The values in the table were not taken from experiment but calculated with PBEsol in VASP: they gave the formation energy, density and band gap of 6 crystals of space group R3.

```
crystal     formation energy (eV/atom)  density (g/cm³)  band gap (eV)
CuAuSn2                          −0.14           10.100          0.000
Ta3Nb3GaPt                       −0.30           13.364          0.000
TaNbAg2O6                        −1.99            8.125          1.617
Ru3MoGe4                         −0.26            9.990          0.000
V3FeSi4                          −0.52            5.385          0.000
NiRu3Si4                         −0.66            7.902          0.000
```

At one end of the range stood CuAuSn2, with a formation energy of −0.14 eV/atom, the highest formation energy in the table. At the other end stood TaNbAg2O6, with −1.99 eV/atom. The table showed a tendency for the band gap to be smaller in crystals whose formation energy was higher.